# Results for crystals that contain bismuth: minimum direct gap, effective electron mass, volume per atom and density

r2SCAN calculations in VASP give the minimum direct gap, effective electron mass, volume per atom and density shown below for 12 crystals that contain bismuth.

\begin{tabular}{lrrrrr}
\hline
crystal & structure & minimum direct gap (eV) & electron mass (mₑ) & volume per atom (Å³) & density (g/cm³) \\
\hline
Li2AgBi & Cmcm & 0.5 & 0.20 & 21.808 & 6.296 \\
LaAl2BiO6 & Fm-3m & 2.7 & 0.26 & 10.724 & 7.709 \\
ScIn3Bi2N6 & C2 & 0.8 & 0.28 & 13.949 & 8.843 \\
Na2SnBiAsS6 & P3 & 1.7 & 0.45 & 23.927 & 4.044 \\
K3Bi & Fm-3m & 0.7 & 0.10 & 39.779 & 3.405 \\
Ge2Bi2S5 & Cm & 0.8 & 0.34 & 25.426 & 5.250 \\
BiSeI & Pnma & 1.9 & 0.33 & 35.068 & 6.548 \\
CsNb2BiO7 & P4/mmm & 2.5 & 0.57 & 15.613 & 6.185 \\
Ti2Bi2O7 & Fd-3m & 3.1 & 1.04 & 12.544 & 7.530 \\
LaAl2Bi5O12 & Cm & 3.2 & 0.61 & 15.070 & 7.877 \\
Ca2NbBiO6 & Amm2 & 3.6 & 0.81 & 21.079 & 3.766 \\
Ca2NbBiO6 & I4/m & 2.3 & 0.64 & 14.089 & 5.634 \\
\hline
\end{tabular}

The highest density belongs to ScIn3Bi2N6 (8.843 g/cm³), the lowest to K3Bi (3.405 g/cm³). Where the volume per atom is larger, the density is usually lower. One case against the tendency is BiSeI versus Ca2NbBiO6 (Amm2): volume per atom 35.068 Å³ against 21.079 Å³, but density 6.548 g/cm³ against 3.766 g/cm³, so the density of BiSeI is higher. The mean atomic mass explains why BiSeI is denser than Ca2NbBiO6 (Amm2) despite its larger volume per atom: 138 u for BiSeI against 48 u for Ca2NbBiO6 (Amm2). Likewise, Li2AgBi has a larger volume per atom than Ca2NbBiO6 (I4/m) (21.808 Å³ versus 14.089 Å³) but a higher density (6.296 g/cm³ versus 5.634 g/cm³). Li2AgBi is denser than Ca2NbBiO6 (I4/m) although its volume per atom is larger, because its atoms are heavier on average: 83 u against 48 u. The volume per atom of ScIn3Bi2N6 (13.949 Å³) is close to that of Ca2NbBiO6 (I4/m) (14.089 Å³), while the densities differ clearly (8.843 g/cm³ and 5.634 g/cm³).